The following table contains calculated values of the maximum shift of a host atom and outward shift of the neighbours for 14 oxygen vacancies. The calculations were performed in UPET with PET-OMat-S+D3(BJ).

```
crystal     crystal structure                                               defect  max. shift of a host atom (Å)  mean outward shift of neighbours (Å)
WMoO4                   P-6m2            O vacancy (next to 3 W), cell of 23 atoms                            0.1                                  0.00
Ba2ZrSnO6              P4/mmm           O vacancy (next to 2 Zr), cell of 29 atoms                            0.1                                  0.05
SnO2                 P4_2/mnm                          O vacancy, cell of 23 atoms                            0.1                                 -0.08
TiO2                    Fd-3m                          O vacancy, cell of 23 atoms                            0.2                                 -0.11
BaSrTi2O6                P4mm            O vacancy (site 3 of 4), cell of 29 atoms                            0.2                                  0.12
ZnO                  wurtzite                          O vacancy, cell of 35 atoms                            0.2                                 -0.21
HfVO4                    P2_1            O vacancy (site 1 of 4), cell of 23 atoms                            0.3                                  0.11
TiSiO4                  F-43m                          O vacancy, cell of 23 atoms                            0.3                                 -0.21
ZrTi2Pb3O9               P4mm            O vacancy (site 6 of 6), cell of 29 atoms                            0.3                                  0.31
MgZn2O3                  Immm            O vacancy (site 2 of 2), cell of 29 atoms                            0.3                                 -0.10
GeO2                   P3_221                          O vacancy, cell of 26 atoms                            0.3                                 -0.26
NbSbO5                     Cc  O vacancy (next to 1 Nb and 1 Sb), cell of 27 atoms                            0.4                                  0.03
BAsO4                     I-4                          O vacancy, cell of 29 atoms                            0.4                                  0.43
YV2InO8                   I-4            O vacancy (3-fold site), cell of 23 atoms                            0.5                                 -0.01
```

Of the crystals in the table, the O vacancy in BAsO4 has the largest outward shift of the neighbours, at 0.43 Å, and the O vacancy in GeO2 has the smallest, at -0.26 Å. The values of outward shift of the neighbours do not follow those of maximum shift of a host atom in any recognizable pattern here.